In this round I calculated density and volume per atom for 11 crystals of space group Cm using VASP 6.6.1 with PBEsol, and I list the values here. I list the mean atomic mass for reference. It comes from the chemical formula, not from the calculations.

| crystal | density (g/cm³) | volume per atom (Å³) | mean atomic mass (u) |
|---|---|---|---|
| Zn5Te3Se2 | 5.621 | 25.63 | 86.76 |
| MgMnTe2 | 4.424 | 31.38 | 83.61 |
| AlGa2InSb3As | 5.243 | 28.56 | 90.18 |
| Zn3CuO4 | 5.726 | 11.73 | 40.46 |
| Al3Ga3Sb2P4 | 3.989 | 22.81 | 54.79 |
| Al2GaAu3Se6 | 6.604 | 24.90 | 99.04 |
| ScGa2N3 | 5.093 | 12.30 | 37.74 |
| Cu4I3Cl | 5.721 | 24.32 | 83.79 |
| ZnCdHgTe3 | 6.566 | 32.08 | 126.86 |
| TaVMoO8 | 5.193 | 13.25 | 41.44 |
| GeSnSb2Te3Se2 | 6.139 | 29.32 | 108.40 |

I find the largest volume per atom for ZnCdHgTe3, at 32.08 Å³, and the smallest volume per atom for Zn3CuO4, at 11.73 Å³. Broadly, a crystal with a higher mean atomic mass also has a larger volume per atom in these results. The trend fails for Al2GaAu3Se6 and MgMnTe2. Al2GaAu3Se6 leads in mean atomic mass, 99.04 u to 83.61 u, and yet its volume per atom of 24.90 Å³ is smaller than the 31.38 Å³ of MgMnTe2.